### Fluorine vacancies and their calculated outward shift of the neighbours and gap between filled and empty levels

Each of the 11 fluorine vacancies in the table was calculated with PBEsol using the unnamed plane-wave code, and the columns give their outward shift of the neighbours and gap between filled and empty levels.

```
crystal	crystal structure	defect	mean outward shift of neighbours (Å)	gap between filled and empty levels (eV)
K2TiF6	P-3m1	F vacancy, cell of 26 atoms	0.2	0.00
CsAs4F13	I-4	F vacancy (site 2 of 4), cell of 35 atoms	-0.2	1.29
CuGeF6	P-1	F vacancy (site 2 of 3), cell of 31 atoms	0.1	0.00
K2MnF4	I4/mmm	F vacancy (6-fold site), cell of 27 atoms	-0.2	0.38
Na4CuPdF8	P-1	F vacancy (site 3 of 4), cell of 27 atoms	0.1	0.00
KMgF3	cubic perovskite	F vacancy, cell of 39 atoms	0.0	0.97
K2SiF6	Fm-3m	F vacancy, cell of 35 atoms	-0.1	1.40
MnF2	P4_2/mnm	F vacancy, cell of 23 atoms	-0.1	0.22
BaCuF4	Cmc2_1	F vacancy (site 1 of 4), cell of 23 atoms	-0.1	0.19
RbKAlAgF6	F-43m	F vacancy, cell of 39 atoms	-0.1	0.31
BaAlGeF	P4/nmm	F vacancy, cell of 31 atoms	0.2	0.00
```

The 3 crystals that contain copper have a mean gap between filled and empty levels of 0.06 eV, compared with 0.57 eV for the rest. There is a general tendency in the table for the gap between filled and empty levels to be smaller when the outward shift of the neighbours is larger. An exception is found in the F vacancy in K2SiF6 and the F vacancy in K2MnF4, where the crystal with the larger outward shift of the neighbours, the F vacancy in K2SiF6 (-0.1 Å against -0.2 Å), has the larger gap between filled and empty levels, 1.40 eV against 0.38 eV.